For 10 point defects in crystals that contain sulfur, maximum gap near the Fermi level and substitution energy were calculated with r2SCAN+rVV10, using the unnamed code. The results are collected below.

| crystal | crystal structure | defect | max. gap near the Fermi level (eV) | substitution energy (eV) |
|---|---|---|---|---|
| HfS2 | CdI2 type | Ir-doped, cell of 27 atoms | 1.3 | 5.39 |
| MoS2 | P6_3/mmc | Ga-doped, cell of 24 atoms | 0.6 | 4.87 |
| ZrP2S6 | P4_2/m | C-doped, cell of 36 atoms | 1.8 | 2.74 |
| ZnS | zinc blende | Sn-doped, cell of 32 atoms | 1.5 | 2.63 |
| GeS2 | P4_2/nmc | I-doped, cell of 24 atoms | 1.2 | 1.54 |
| Cu2ZnSnS4 | I-42m | Ru-doped, cell of 32 atoms | 0.3 | 1.25 |
| TiSn3S8 | R-3m | Sb-doped, cell of 48 atoms | 0.5 | 0.82 |
| ZnCu2GeS4 | I-42m | Cd-doped, cell of 40 atoms | 0.8 | 0.40 |
| W2Mo2Te5Se2S | Cm | P-doped, cell of 24 atoms | 0.4 | 0.30 |
| Ga2TeS2 | I4_1md | Se-doped, cell of 30 atoms | 2.4 | −0.34 |

Maximum gap near the Fermi level and substitution energy do not appear to be linked in any clear way here.

Each defect is neutral. Its energy assumes that atoms are exchanged with the pure elements.